Calculated values of densities across crystals of two elements

We compute the densities of 15 crystals of two elements with EAM, using LAMMPS, and collect the results in the table below. The mean atomic mass does not come from the calculations but follows directly from the formula.

| crystal | structure | mean atomic mass (u) | density (g/cm³) |
|---|---|---|---|
| ZrTi3 | P6_3/mmc | 59 | 5.1 |
| FeCo2 | I4/mmm | 58 | 8.5 |
| NiCu | P2/m | 61 | 8.8 |
| CoNi3 | Cu3Au type | 59 | 8.9 |
| CoMo3 | R-3m | 87 | 9.7 |
| CoAg | P4/mmm | 83 | 9.7 |
| MgAu2 | cubic Laves | 139 | 12.4 |
| ZrTa2 | I4/mmm | 151 | 12.9 |
| WMo2 | I4/mmm | 125 | 13.2 |
| AgAu2 | P6_3/mmc | 167 | 16.1 |
| Ta3Pt | Pm-3n | 184 | 16.9 |
| W5Mo | C2/m | 169 | 17.7 |
| TaPt | CsCl type | 188 | 17.8 |
| TaW7 | Pm-3 | 183 | 18.3 |
| Re7W | Pmmm | 186 | 20.7 |

Of all entries, Re7W shows the highest density, at 20.7 g/cm³, while ZrTi3 shows the lowest density, at 5.1 g/cm³. The density and the mean atomic mass follow a common trend: where the density is higher, the mean atomic mass is usually higher too.

The trend does not hold for FeCo2 and ZrTi3. Although the density of FeCo2 is higher (8.5 g/cm³ against 5.1 g/cm³), its mean atomic mass is lower (58 u against 59 u). ZrTi3 contains heavier atoms than FeCo2 yet has the lower density. The reason is the space each atom occupies, 18.9 Å³ for ZrTi3 against 11.3 Å³ for FeCo2, because density is the mean atomic mass divided by this volume. Averaged over the 4 crystals that contain tungsten, the density is 17.5 g/cm³. The other crystals give a mean of 11.5 g/cm³.